Quasiparticle mass enhancement, maximum instantaneous d-shell moment and maximum lasting d-shell moment of crystals of three elements

For 11 crystals of three elements, we calculated the quasiparticle mass enhancement, maximum instantaneous d-shell moment and maximum lasting d-shell moment with PBEsol+DMFT, using w2dynamics, and collect the results here. All crystal structures used here come from an earlier relaxation with r2SCAN. DMFT describes the paramagnet at 600 K. The mean atomic mass column is taken from the formulas rather than computed.

```
crystal,structure,mass enhancement,mean atomic mass (u),max. instantaneous moment of a d shell (μB),max. lasting moment of a d shell (μB)
W2MoSi6,Fmmm,1.02,70.24,1.66,0.00
BeCuS2,P-4m2,1.03,34.17,0.50,0.04
Ti2GeC,P6_3/mmc,1.10,45.09,1.56,0.05
PdPt3Se8,R-3,1.02,110.29,0.88,0.07
HfTi2N,Cmmm,1.12,72.06,1.57,0.08
TiWSi4,F222,1.06,57.34,1.64,0.08
NaTi2O4,Imm2,1.29,26.10,1.28,0.11
Ta4NbC4,I4/m,1.04,96.08,1.68,0.13
Al8Pt5Ru3,Pm-3m,1.09,93.40,1.37,0.15
HfVNi4,Pmmn,1.32,77.37,1.87,0.15
BaMoO3,cubic perovskite,1.62,56.26,1.81,0.62
```

Looking across the table, quasiparticle mass enhancement and maximum lasting d-shell moment mostly move together, a larger quasiparticle mass enhancement usually meaning a larger maximum lasting d-shell moment. Despite a quasiparticle mass enhancement of 1.10, larger than the 1.04 of Ta4NbC4, Ti2GeC has a maximum lasting d-shell moment of 0.05 μB, which is smaller than the 0.13 μB of Ta4NbC4.